Surface energy, minimum direct gap and electron affinity of films with (001) faces

This table covers 11 films with (001) faces. It shows surface energy, minimum direct gap and electron affinity. Each value is a PBE result from CP2K 2026.2.

```
crystal       crystal structure    film  surface energy (J/m²)  minimum direct gap (eV)  electron affinity (eV)
CO2(001)               P4_12_12   8.5 Å                  -0.70                     5.73                     3.7
ZrGeO4(001)              I4_1/a   7.9 Å                   0.87                     3.58                     3.9
SiO2(001)              P4_12_12   8.9 Å                   1.86                     3.52                     4.7
AlN(001)              rock salt   4.0 Å                   1.33                     3.25                     1.7
SrI2(001)                  Pnma  17.0 Å                   0.35                     2.88                     3.0
ZrO2(001)                rutile   4.8 Å                   1.98                     2.54                     2.2
MgSiO3(001)                C2/m  11.1 Å                   1.59                     2.43                     3.8
Ba2PbO4(001)             I4/mmm  13.4 Å                   0.54                     1.23                     2.7
Sc2AlN3(001)               Immm  13.9 Å                   2.61                     0.69                     2.7
PtSnSe(001)               P2_13   9.5 Å                   0.79                     0.53                     4.6
PtSb2(001)                 Pa-3   6.5 Å                   0.72                     0.28                     4.5
```

Of all the crystals here, CO2(001) has the largest minimum direct gap. Its value is 5.73 eV. The smallest minimum direct gap is that of PtSb2(001), 0.28 eV. Knowing the surface energy of a crystal here does not help predict its minimum direct gap. Of the crystals listed, 6 contain oxygen. On average their minimum direct gap is 3.17 eV, against 1.53 eV for the rest.